Crystals that contain selenium: mean nearest-neighbour distance, minimum direct gap and density

The following table contains the mean nearest-neighbour distance, minimum direct gap and density of 13 crystals that contain selenium. All values are calculated, using vdW-DF3-opt1 in Quantum ESPRESSO 7.5.

```
crystal      structure  mean nearest-neighbour distance (Å)  minimum direct gap (eV)  density (g/cm³)
Pb2TeSe         Pmn2_1                               3.0719                     0.40              8.2
Sn2TeSe         Pmn2_1                               2.8701                     0.58              6.3
Ge2TeSe         Pmn2_1                               2.6637                     0.44              5.8
HfSe2        CdI2 type                               2.6590                     1.42              7.6
CaMg3Se4            Cm                               2.5911                     2.47              3.2
MgAg2GeSe4         I-4                               2.4641                     0.42              5.2
GaSe               R3m                               2.4507                     0.66              5.1
LiCdAgSiSe4        I-4                               2.4084                     1.17              4.9
CdCuAgSiSe4        I-4                               2.4054                     0.18              5.5
Ga2TeSeS            Cc                               2.3904                     1.74              4.7
Al2TeSeS            Cc                               2.3756                     2.52              3.7
Li2AgPSe4        I-42m                               2.3526                     1.49              4.3
LiAgB2Se4          I-4                               2.1966                     2.17              5.2
```

The minimum direct gap and the density tend to move in opposite directions: where the minimum direct gap is larger, the density is mostly lower. The tendency does not hold for HfSe2 and MgAg2GeSe4. Although the minimum direct gap of HfSe2 is larger (1.42 eV, compared with 0.42 eV), its density of 7.6 g/cm³ is higher than the 5.2 g/cm³ of MgAg2GeSe4.

The minimum direct gap is not monotonic in the series Ge2TeSe 0.44 eV, Sn2TeSe 0.58 eV, Pb2TeSe 0.40 eV, in which one element descends through its group. The minimum direct gap ranges from 0.18 eV for CdCuAgSiSe4 to 2.52 eV for Al2TeSeS.